Here are calculated volume per atom, lattice parameter c and Young's modulus for 6 crystals of the CdI2 type that contain chlorine. The calculations were done with rVV10 in the unnamed code.

| crystal | volume per atom (Å³) | c (Å) | Young's modulus (GPa) |
|---|---|---|---|
| VCl2 | 21.7 | 5.594 | 40.4 |
| SnCl2 | 29.9 | 5.624 | 21.7 |
| CoCl2 | 20.7 | 5.643 | 33.2 |
| MnCl2 | 22.8 | 5.740 | 31.9 |
| MgCl2 | 22.3 | 5.786 | 33.6 |
| GeCl2 | 25.9 | 5.790 | 27.5 |

Crystals with a larger volume per atom mostly have a lower Young's modulus, though not in every case. VCl2 does not fit the trend. Compared with CoCl2, its volume per atom is larger (21.7 Å³ against 20.7 Å³), while its Young's modulus is higher (40.4 GPa against 33.2 GPa). Of all entries, SnCl2 has the largest volume per atom, at 29.9 Å³, and CoCl2 has the smallest, at 20.7 Å³.